Shear modulus and elastic constant C33 calculated for crystals of space group P-3m1

Here the shear modulus and elastic constant C33 of 14 crystals of space group P-3m1 are shown. Each value was calculated in the unnamed plane-wave code, with PBEsol as the method.

| crystal | shear modulus (GPa) | C33 (GPa) |
|---|---|---|
| Sc2Se3 | 10.48 | 19.02 |
| La2Se3 | 16.28 | 45.71 |
| InAuPd2 | 32.37 | 279.28 |
| CuPdSn2 | 34.94 | 170.87 |
| GaInCu2O4 | 44.08 | 413.81 |
| SiGe5 | 52.43 | 158.89 |
| CaMg2N2 | 77.20 | 173.10 |
| Ba3TiSn2O9 | 101.07 | 297.83 |
| Ta2Nb4C3 | 101.32 | 465.61 |
| TiAl2Ru3 | 112.37 | 389.77 |
| Ti3Ta3Al2C4 | 138.87 | 331.56 |
| Zr2NbCN2 | 174.23 | 463.97 |
| Hf2TaC3 | 213.74 | 534.41 |
| VMo3N4 | 238.38 | 803.69 |

When the crystals are compared in pairs, the one with the higher elastic constant C33 usually also has the higher shear modulus. The trend does not hold everywhere. Compared with SiGe5, InAuPd2 has a higher elastic constant C33 (279.28 GPa against 158.89 GPa), but its shear modulus is lower (32.37 GPa against 52.43 GPa). For VMo3N4, the elastic constant C33 is highest in the table, at 803.69 GPa. For Sc2Se3, it is lowest, at 19.02 GPa. If only the 3 crystals that contain nitrogen are considered, a mean elastic constant C33 of 480.25 GPa is obtained, compared with 282.43 GPa for the remaining crystals.